Here we look at 9 crystals of the CsCl type. For each one, the table gives the Fermi velocity, mean nearest-neighbour distance, density and maximum zone-centre phonon frequency without LO shift, calculated with LDA using GPAW 26.7.0.

```
crystal,mean Fermi velocity (×10⁵ m/s),mean nearest-neighbour distance (Å),density (g/cm³),"max. phonon at Γ, no LO shift (cm⁻¹)"
GaCo,2.56,2.4455,9.488,248.7
TiFe,4.28,2.5008,7.152,250.3
YIr,4.70,2.9035,12.387,150.4
MnAu,5.36,2.6889,13.975,194.1
ZnNi,4.97,2.4283,9.345,260.6
CoSi,2.53,2.3683,7.065,284.4
YMg,2.89,3.2065,3.704,233.9
MgAu,13.14,2.7900,10.989,210.9
AlCo,3.34,2.4249,6.499,346.6
```

There is a tendency in the table: where the mean nearest-neighbour distance is larger, the maximum zone-centre phonon frequency without LO shift is usually lower. It is a tendency, not a strict law, so some crystals may not follow it. One exception is given by YMg and MnAu, with values of mean nearest-neighbour distance of 3.2065 Å and 2.6889 Å and values of maximum zone-centre phonon frequency without LO shift of 233.9 cm⁻¹ and 194.1 cm⁻¹. Here the crystal with the larger mean nearest-neighbour distance, YMg, has the higher maximum zone-centre phonon frequency without LO shift. It is instructive to compare ZnNi with AlCo. Their mean nearest-neighbour distance is almost the same (2.4283 Å and 2.4249 Å), yet the maximum zone-centre phonon frequency without LO shift is 260.6 cm⁻¹ for ZnNi and 346.6 cm⁻¹ for AlCo. The mean nearest-neighbour distance spans a range from 2.3683 Å for CoSi up to 3.2065 Å for YMg. These are the smallest and largest values in the table.